UPET 0.3.1 calculations with PET-OMat-S gave the defect formation energy and outward shift of the neighbours of the 9 point defects in crystals that contain copper tabulated below.

| crystal | crystal structure | defect | defect formation energy (eV) | mean outward shift of neighbours (Å) |
|---|---|---|---|---|
| GaCuS2 | P3m1 | Cu vacancy, −4.5% biaxial strain in the (0001) plane, cell of 35 atoms | -0.16 | -0.146 |
| Be3Cu | C2/m | Cu vacancy, cell of 23 atoms | 1.36 | -0.056 |
| InCuO2 | R-3m | Cu-on-In antisite, cell of 28 atoms | 2.95 | -0.054 |
| AlCu3 | P4/mmm | Al vacancy, cell of 31 atoms | 1.69 | -0.033 |
| Ti2AlCu | P4/mmm | Cu vacancy, cell of 31 atoms | 1.51 | -0.032 |
| Fe2Co3Cu3 | P4mm | Fe vacancy (next to 4 Co and 8 Cu), cell of 31 atoms | 1.31 | -0.028 |
| CuIr | P4/mmm | Ir vacancy, cell of 31 atoms | 0.83 | -0.024 |
| CuPd | CsCl type | Pd-on-Cu antisite, cell of 32 atoms | 0.76 | 0.059 |
| GaInCu2O4 | P-3m1 | In vacancy, cell of 31 atoms | 5.46 | 0.118 |

Of these crystals, the In vacancy in GaInCu2O4 has the largest outward shift of the neighbours, at 0.118 Å, and the Cu vacancy in GaCuS2 the smallest outward shift of the neighbours, at -0.146 Å. Knowing the outward shift of the neighbours says little here about the defect formation energy. Each defect is neutral, and its energy is for exchange of atoms with the pure elements.